Calculated volume per atom and density for crystals of space group R-3m

Calculations with PBEsol in VASP 6.6.1 were carried out for 14 crystals of space group R-3m, and the resulting volume per atom and density are collected in the table. Unlike the other columns, the mean atomic mass is taken from the formula rather than from the calculations.

```
crystal     volume per atom (Å³)  mean atomic mass (u)  density (g/cm³)
Li4Fe3CoO8                  8.52                 23.89             4.66
Ga2CS                      12.99                 45.88             5.87
AlGa3Ag4O8                 11.69                 49.73             7.07
SiGe3                      22.02                 61.49             4.64
Na4PdPt                    25.67                 65.58             4.24
Zr4WSi5                    18.29                 68.92             6.26
Hf3SnS8                    22.47                 75.89             5.61
CoPd                       12.74                 82.68            10.78
Ga2HgSe2                   26.24                 99.60             6.30
LiHg                       19.24                103.77             8.96
Cd                         21.10                112.41             8.84
HfCu                       17.27                121.02            11.63
YHg                        26.81                144.75             8.97
HfSn                       21.60                148.60            11.43
```

On the whole, mean atomic mass increases along with density: where the density is higher, the mean atomic mass is usually higher too. An exception is found for AlGa3Ag4O8 and Hf3SnS8: AlGa3Ag4O8 has the higher density of the two (7.07 g/cm³ against 5.61 g/cm³), yet its mean atomic mass is lower (49.73 u against 75.89 u). The lower density of Hf3SnS8 compared with AlGa3Ag4O8 is due to the larger volume per atom (22.47 Å³, against 11.69 Å³). This outweighs the heavier atoms of Hf3SnS8, because density is mean atomic mass over volume per atom. In terms of density, HfCu comes out on top with 11.63 g/cm³, and Na4PdPt at the bottom with 4.24 g/cm³. The mean density is 9.56 g/cm³ for the 3 crystals that contain hafnium and 6.96 g/cm³ for all others in the table.